## Films with (001) faces, with calculated density of states near the Fermi level, work function, surface energy and mean nearest-neighbour distance

VASP was used to calculate the density of states near the Fermi level, work function, surface energy and mean nearest-neighbour distance of 17 films with (001) faces with PBEsol, and the results were entered in the table.

| crystal | crystal structure | film | DOS within 0.2 eV of the Fermi level (states/eV per atom) | work function (eV) | surface energy (J/m²) | mean nearest-neighbour distance (Å) |
|---|---|---|---|---|---|---|
| Ir(001) | fcc | 5.8 Å | 1.186 | 5.48 | 3.288 | 2.651 |
| TiC(001) | rock salt | 4.3 Å | 0.215 | 3.90 | 2.036 | 2.086 |
| Zn2Al3(001) | Immm | 14.1 Å | 0.345 | 4.14 | 1.039 | 2.749 |
| Rh3Te4(001) | C2/m | 11.9 Å | 0.708 | 4.77 | 1.164 | 2.578 |
| NbGe2(001) | I4/mmm | 4.2 Å | 0.698 | 4.41 | 1.437 | 2.609 |
| AgW2(001) | Fmmm | 13.9 Å | 0.818 | 5.76 | 4.047 | 2.695 |
| Ti2CrN3(001) | Immm | 17.5 Å | 0.377 | 3.42 | 2.790 | 2.035 |
| CoS2(001) | Pa-3 | 10.8 Å | 0.501 | 4.82 | 0.520 | 2.173 |
| Fe2MoB4(001) | Immm | 18.8 Å | 0.511 | 4.68 | 2.734 | 1.934 |
| TaSi2(001) | I4/mmm | 12.2 Å | 0.329 | 4.21 | 2.155 | 2.577 |
| PdSeS(001) | P2_1/c | 11.6 Å | 0.276 | 4.76 | 0.607 | 2.269 |
| ZrNi4As2(001) | P4_2/mnm | 5.6 Å | 0.876 | 4.54 | 1.905 | 2.362 |
| Pt(001) | fcc | 7.8 Å | 1.734 | 5.78 | 2.197 | 2.728 |
| AuSb2(001) | Pa-3 | 10.0 Å | 0.367 | 4.32 | 0.448 | 2.706 |
| Al2Cu(001) | Immm | 4.1 Å | 0.389 | 4.45 | 1.202 | 2.697 |
| Ag(001) | fcc | 10.1 Å | 0.256 | 4.32 | 1.087 | 2.841 |
| Hf2NbN3(001) | Immm | 14.2 Å | 0.444 | 3.56 | 3.004 | 2.185 |

A higher density of states near the Fermi level mostly went together with a larger work function. The tendency did not hold for Hf2NbN3(001) and PdSeS(001). With a higher density of states near the Fermi level (0.444 states/eV per atom against 0.276 states/eV per atom), Hf2NbN3(001) nevertheless had the smaller work function of the two (3.56 eV against 4.76 eV).